Calculations with PET-OMat-S in UPET supplied the volume per atom, shear modulus and minimum optical phonon frequency shown here for 10 crystals that contain aluminium.

```
crystal              volume per atom (Å³)  shear modulus (GPa)  min. optical phonon at Γ (cm⁻¹)
CaYAl8 (Cmmm)                       20.67                   15                             60.9
TiAl2Rh (R-3m)                      15.49                   40                             83.7
Al3Ga3Fe2 (P2/m)                    15.88                   72                             72.9
Al4CoNiPt2 (P4/mmm)                 13.38                   62                             89.8
Al4AsP3 (P3m1)                      21.51                   44                             68.3
Al5NiRh2 (Pmm2)                     14.19                   60                             70.9
Al9CuAg2 (P4/mmm)                   16.28                    7                             22.9
TiAlNiRu (P4mm)                     13.55                   88                            164.9
AlB4PN4 (R3m)                        7.96                  166                            153.5
TiAl2Ni (Pmn2_1)                    14.32                   48                             99.2
```

Al4AsP3 has the largest volume per atom in the table, at 21.51 Å³, and AlB4PN4 the smallest, at 7.96 Å³. In general, a larger volume per atom goes with a lower minimum optical phonon frequency in this table. For TiAl2Rh (volume per atom 15.49 Å³, minimum optical phonon frequency 83.7 cm⁻¹) and Al5NiRh2 (volume per atom 14.19 Å³, minimum optical phonon frequency 70.9 cm⁻¹), the tendency fails: the larger volume per atom belongs to TiAl2Rh, yet its minimum optical phonon frequency is higher. Close in volume per atom, at 13.38 Å³ and 13.55 Å³, the crystals Al4CoNiPt2 and TiAlNiRu still differ markedly in minimum optical phonon frequency, with 89.8 cm⁻¹ and 164.9 cm⁻¹.